### Volume per atom and formation energy computed for crystals of space group Pmc2_1

For 9 crystals of space group Pmc2_1, volume per atom and formation energy were calculated with r2SCAN using VASP and are tabulated below. The mean atomic mass column comes from the formula alone.

```
crystal   volume per atom (Å³)  mean atomic mass (u)  formation energy (eV/atom)
LiHSe                   18.343                  29.0                     -0.7410
ScNbB2                  12.284                  39.9                     -0.6591
Al2AsP                  21.635                  40.0                     -0.6805
CoNi3Si2                10.579                  48.5                     -0.4828
NiPdSi2                 13.337                  55.3                     -0.4828
ZrTaSi2                 16.323                  82.1                     -0.6873
VPt2Si3                 14.291                  87.6                     -0.6302
NbPt2Si3                15.309                  94.6                     -0.6775
TaPt2Si3                15.274                 109.2                     -0.6280
```

A higher formation energy tends to go with a smaller volume per atom, with some exceptions. Compared with ScNbB2, TaPt2Si3 has the higher formation energy (-0.6280 eV/atom against -0.6591 eV/atom), yet its volume per atom of 15.274 Å³ is larger than the 12.284 Å³ of ScNbB2. Mean volume per atom: 14.185 Å³ for the 6 crystals that contain silicon, 17.421 Å³ for the rest. At 21.635 Å³, the volume per atom of Al2AsP is the largest volume per atom in the table. At 10.579 Å³, that of CoNi3Si2 is the smallest volume per atom. With formation energy values of -0.6805 eV/atom and -0.6775 eV/atom, Al2AsP and NbPt2Si3 are close, yet their volume per atom differs clearly: 21.635 Å³ against 15.309 Å³.